# Computed volume per atom and band gap for crystals that contain yttrium

For 11 crystals that contain yttrium, the table gives volume per atom and band gap as calculated with RPBE in Quantum ESPRESSO. The column of mean atomic mass follows from the formula alone.

| crystal | volume per atom (Å³) | mean atomic mass (u) | band gap (eV) |
|---|---|---|---|
| YScAl2O6 (R32) | 10.3 | 28.38 | 4.02 |
| YAlO3 (R-3c) | 10.6 | 32.78 | 5.11 |
| NaYO2 (I4_1/amd) | 14.2 | 35.97 | 4.28 |
| YAlN2 (P3m1) | 14.7 | 35.98 | 1.76 |
| YAlN2 (R-3m) | 11.8 | 35.98 | 0.85 |
| YAl2InN4 (P-42m) | 13.9 | 39.21 | 1.29 |
| YScN2 (P4/mmm) | 13.5 | 40.47 | 0.17 |
| YTaO4 (P-4m2) | 11.9 | 55.64 | 2.51 |
| Y2Mg3As4 (P-43m) | 30.2 | 61.16 | 1.41 |
| Y2TeO2 (I4/mmm) | 19.9 | 67.48 | 1.08 |
| YPt2 (cubic Laves) | 19.3 | 159.69 | 0.00 |

The mean atomic mass and the band gap tend to move in opposite directions: a crystal whose mean atomic mass is higher usually has a smaller band gap. YTaO4 runs against this: its mean atomic mass is higher than that of YAlN2 (R-3m) (55.64 u against 35.98 u), yet its band gap, 2.51 eV, is larger than the 0.85 eV of YAlN2 (R-3m).

Y2Mg3As4 and YScN2 also go against the tendency. The mean atomic mass of Y2Mg3As4 is higher, 61.16 u compared with 40.47 u, but the band gap of Y2Mg3As4 is larger, 1.41 eV compared with 0.17 eV. The band gap is largest for YAlO3 (5.11 eV) and smallest for YPt2 (0.00 eV). A mean band gap of 3.40 eV belongs to the 5 crystals that contain oxygen. For the remaining crystals it is 0.91 eV. NaYO2 and YAlN2 (P3m1) have nearly the same mean atomic mass, 35.97 u and 35.98 u, yet clearly different values of band gap: 4.28 eV and 1.76 eV. Measured band gaps are usually larger than those calculated with RPBE. Compared with measurement, RPBE usually overestimates volumes slightly and therefore underestimates densities slightly.